Calculated maximum atomic spin moment and gap between filled and empty levels for point defects in crystals that contain oxygen

This brief covers 7 point defects in crystals that contain oxygen. For each, it gives maximum atomic spin moment and gap between filled and empty levels. The values come from r2SCAN calculations run in the unnamed plane-wave code. The structures were relaxed beforehand with PBEsol.

| crystal | crystal structure | defect | max. spin moment of an atom (μB) | gap between filled and empty levels (eV) |
|---|---|---|---|---|
| SrTiO3 | P6_3/mmc | Sr vacancy (9-fold site), cell of 29 atoms | 0.30 | 0.00 |
| ZnCr2Se2O2 | Cm | Bi-doped, cell of 28 atoms | 2.57 | 0.11 |
| YSc2InO6 | R3 | In interstitial, cell of 41 atoms | 0.08 | 0.79 |
| Ti2AlCuO6 | R3 | Cu vacancy, cell of 39 atoms | 0.29 | 0.02 |
| AlPO4 | I-4 | P vacancy, −1.5% biaxial strain in the (001) plane, cell of 47 atoms | 1.07 | 1.84 |
| Ni3TeO6 | R3 | Cl-doped, cell of 40 atoms | 1.65 | 0.00 |
| MnH4Cl2O2 | C2/m | Cr-doped, cell of 36 atoms | 4.13 | 1.66 |

There is no clear pattern between the maximum atomic spin moment and the gap between filled and empty levels in this data.